Calculated formation energies for crystals of three elements

The following 8 crystals of three elements were calculated with PET-OMAD-S in UPET, and the table reports their formation energies. The mean atomic mass given in the table is derived from the composition alone.

```
crystal  structure  mean atomic mass (u)  formation energy (eV/atom)
SiPbSb2        R3m                119.70                        0.34
InAgSe2      I-42d                 95.16                       -0.37
Ti2AlGa       Pmmm                 48.11                       -0.47
HfCu4S4      I-42m                 62.32                       -0.63
AlBiS3         R3c                 66.43                       -0.69
Al4AsN3       Pmm2                 28.11                       -0.99
CaHI      P6_3/mmc                 56.00                       -1.17
Ti4CN3        R-3m                 30.69                       -1.73
```

Of all entries, SiPbSb2 shows the highest formation energy (0.34 eV/atom). At the other end stands Ti4CN3, with -1.73 eV/atom. In general, the formation energy rises with the mean atomic mass, though not in every case. One departure concerns AlBiS3 and Ti2AlGa. The mean atomic mass is 66.43 u for AlBiS3 and 48.11 u for Ti2AlGa, while the formation energy is -0.69 eV/atom and -0.47 eV/atom respectively, so the formation energy of AlBiS3 is lower despite the higher mean atomic mass.